## Gap between filled and empty levels and maximum atomic spin moment for point defects in crystals that contain oxygen, as calculated

Here we collect 6 point defects in crystals that contain oxygen together with their gap between filled and empty levels and maximum atomic spin moment. Every value was calculated with WC, using SIESTA 5.4.2. We did not relax the structures with the same method: that step had already been done with PBE.

| crystal | crystal structure | defect | gap between filled and empty levels (eV) | max. spin moment of an atom (μB) |
|---|---|---|---|---|
| SiO2 | P3_121 | N-doped, cell of 27 atoms | 0.7 | 0.817 |
| Mn3Cd2O8 | P6_3mc | O vacancy (next to 1 Cd and 3 Mn), cell of 25 atoms | 0.5 | 2.780 |
| BiFeO3 | R3c | O vacancy, cell of 29 atoms | 0.1 | 3.709 |
| Ba2MgB6O12 | R-3 | Na-doped, cell of 42 atoms | 0.0 | 0.189 |
| Na2TaNbO6 | R3 | N-doped, cell of 30 atoms | 0.0 | 0.603 |
| Zr4HfO10 | I4/m | Nb-doped, cell of 60 atoms | 0.0 | 0.788 |

On the whole, the maximum atomic spin moment is larger where the gap between filled and empty levels is larger, although this is a tendency and not a strict rule. N-doped SiO2 and the O vacancy in BiFeO3 go against this. Although N-doped SiO2 has the larger gap between filled and empty levels of the two (0.7 eV and 0.1 eV), its maximum atomic spin moment of 0.817 μB is smaller than the 3.709 μB of the O vacancy in BiFeO3.